For 13 crystals that contain sodium, the table gives the density, mean nearest-neighbour distance and formation energy as calculated with MACE-MPA-0 using MACE 0.3.16. The mean atomic mass is not a calculated result but follows from the formula.

```
crystal        structure  density (g/cm³)  mean atomic mass (u)  mean nearest-neighbour distance (Å)  formation energy (eV/atom)
NaLaTi4Pb2O12      P-42m            6.538                 47.99                                2.100                     -2.8076
Na2TaNbO6           P4mm            5.353                 41.58                                2.064                     -2.6820
NaNbO3               R3c            4.319                 32.78                                2.015                     -2.5857
Na2MgC2O6            R-3            2.610                 17.30                                1.568                     -2.0459
KBaNaSnO4            P-1            4.545                 47.77                                2.284                     -1.8883
Na6BiSbO8             P2            4.692                 37.29                                2.164                     -1.6534
NaBiO2          P6_3/mmc            5.656                 65.99                                2.216                     -1.2903
Na5In3O4            C2/m            3.700                 43.62                                2.290                     -0.9736
Na2ZnSe2            Ibam            3.647                 53.86                                2.670                     -0.9496
NaAgGeS3            P2_1            3.368                 49.95                                2.364                     -0.5335
Rb2Na              P-3m1            1.514                 64.64                                4.369                      0.0303
NaMg14Nb           P-6m2            2.090                 28.51                                3.095                      0.1034
NaAu2N            P4/mmm            8.116                107.73                                2.199                      0.2901
```

The largest mean nearest-neighbour distance is found for Rb2Na and the smallest for Na2MgC2O6, with 4.369 Å and 1.568 Å. Crystals with a larger mean nearest-neighbour distance tend to have a higher formation energy, though not in every case. Na2ZnSe2 runs against this: its mean nearest-neighbour distance is larger than that of NaAu2N (2.670 Å against 2.199 Å), yet its formation energy is lower (-0.9496 eV/atom against 0.2901 eV/atom). NaLaTi4Pb2O12 and Na2MgC2O6 form a further exception: NaLaTi4Pb2O12 has the larger mean nearest-neighbour distance (2.100 Å against 1.568 Å), yet its formation energy is lower than that of Na2MgC2O6 (-2.8076 eV/atom against -2.0459 eV/atom). A near match in mean nearest-neighbour distance (2.164 Å for Na6BiSbO8, 2.199 Å for NaAu2N) comes with a clear gap in formation energy (-1.6534 eV/atom against 0.2901 eV/atom).